For 8 crystals of space group Pbam that contain boron, the lattice parameter c and net spin moment per atom were calculated with PBE+U in VASP. The values are given below.

| crystal | c (Å) | net moment per atom (μB) |
|---|---|---|
| Eu4BC4 | 4.103 | 3.299 |
| GdOsB4 | 3.593 | 1.168 |
| GdWB4 | 3.652 | 1.167 |
| GdCoB4 | 3.417 | 1.162 |
| GdFeB4 | 3.411 | 1.154 |
| Gd2PtB10 | 4.189 | 0.000 |
| GdCrB4 | 3.478 | 0.000 |
| Gd2NiB10 | 4.162 | 0.000 |

No tendency linking the net spin moment per atom to the lattice parameter c can be made out from these values. Of all entries, the lattice parameter c is largest for Gd2PtB10, at 4.189 Å, and smallest for GdFeB4, at 3.411 Å.